**Maximum shift of a host atom and outward shift of the neighbours in point defects in crystals that contain selenium**

Calculations with PET-OMAD-S in UPET 0.3.1 gave the maximum shift of a host atom and outward shift of the neighbours of 8 point defects in crystals that contain selenium. The table shows the results.

```
crystal	crystal structure	defect	max. shift of a host atom (Å)	mean outward shift of neighbours (Å)
MgZn2SeS2	P3m1	Se-on-Mg antisite, +1.5% biaxial strain in the (0001) plane, cell of 24 atoms	0.17	0.11
Ge3TeSeS	P3m1	S vacancy, cell of 23 atoms	0.21	-0.09
Sn3Pb3SeS5	Cm	S vacancy (site 1 of 5), cell of 35 atoms	0.31	-0.12
Ge6Te3SeS2	P1	S vacancy (site 1 of 2), cell of 23 atoms	0.88	-0.08
Pb6SeS5	P2/m	Se-on-S antisite (site 3 of 3), cell of 24 atoms	0.06	0.06
NbSe2	–	Nb-on-Se antisite, sheet, cell of 36 atoms	0.28	0.06
Zn2SeS	P3m1	S-on-Zn antisite (site 5 of 6), cell of 36 atoms	0.14	0.11
Ge4TeSe3	R3m	Ge vacancy (3-fold site), cell of 31 atoms	0.13	0.12
```

In most cases, a larger outward shift of the neighbours comes with a smaller maximum shift of a host atom. The Se-on-Mg antisite in MgZn2SeS2 and the Se-on-S antisite in Pb6SeS5 break the pattern. The outward shift of the neighbours is 0.11 Å for the Se-on-Mg antisite in MgZn2SeS2 and 0.06 Å for the Se-on-S antisite in Pb6SeS5. The maximum shift of a host atom is 0.17 Å for the Se-on-Mg antisite in MgZn2SeS2 and 0.06 Å for the Se-on-S antisite in Pb6SeS5, so that of the Se-on-Mg antisite in MgZn2SeS2 is larger. The maximum shift of a host atom is largest for the S vacancy in Ge6Te3SeS2, at 0.88 Å. It is smallest for the Se-on-S antisite in Pb6SeS5, at 0.06 Å.